The mean nearest-neighbour distance and density below were calculated for 7 crystals of space group Imm2 with PBEsol, using SIESTA. Mean atomic masses are fixed by the formulas and need no calculation.

```
crystal	mean nearest-neighbour distance (Å)	density (g/cm³)	mean atomic mass (u)
GeBi2Te2Se2	2.7919	6.9	129.10
Al2BP3	2.1287	2.5	26.28
CoNiPdSi6	2.3343	5.3	43.62
Nb2CN	2.2197	8.0	52.96
SrCaBi	3.3091	5.3	112.23
Cu2GeTe3	2.5591	6.0	97.09
Si3GeC2	1.9932	3.8	30.15
```

The density is mostly higher where the mean atomic mass is higher. Compare SrCaBi with Nb2CN. With 112.23 u, SrCaBi has the higher mean atomic mass (against 52.96 u), yet its density of 5.3 g/cm³ is lower than the 8.0 g/cm³ of Nb2CN. SrCaBi is less dense than Nb2CN despite heavier atoms, because its atoms take up more room: 34.9 Å³ per atom against 11.0 Å³. Density is the mean atomic mass divided by the volume per atom, so the extra room outweighs the extra mass. The density is highest for Nb2CN, at 8.0 g/cm³, and lowest for Al2BP3, at 2.5 g/cm³.